# Calculated formation energy and volume per atom of crystals of two elements

Calculations with LDA in CP2K gave the formation energy and volume per atom of 9 crystals of two elements. The table shows the results. Unlike the other columns, the mean atomic mass is not computed. It is fixed by the formula.

| crystal | mean atomic mass (u) | formation energy (eV/atom) | volume per atom (Å³) |
|---|---|---|---|
| Si5C (Cmc2_1) | 25.41 | 0.2981 | 17.2 |
| Si2Sn (P-3m1) | 58.29 | 0.1781 | 23.3 |
| AlIn (Cmmm) | 70.90 | 0.1952 | 21.1 |
| Zn3P2 (Pn-3m) | 51.62 | 0.0226 | 17.3 |
| GaIn2 (Cmmm) | 99.79 | 0.0517 | 22.4 |
| SnS2 (Pa-3) | 60.94 | -0.2793 | 20.4 |
| Bi3N5 (Imm2) | 87.12 | 1.1344 | 14.8 |
| Fe3Pb2 (R-3m) | 116.39 | 0.2928 | 16.1 |
| Bi2Te3 (R-3m) | 160.15 | -0.2049 | 33.1 |

In this table, the volume per atom of Bi2Te3 is the largest, at 33.1 Å³. That of Bi3N5 is the smallest, at 14.8 Å³. There is an inverse trend between the formation energy and the volume per atom. Crystals with a higher formation energy mostly show a smaller volume per atom. Si2Sn and SnS2 go against this trend. Si2Sn has the higher formation energy of the two, 0.1781 eV/atom against -0.2793 eV/atom. Yet its volume per atom is larger: 23.3 Å³ against 20.4 Å³.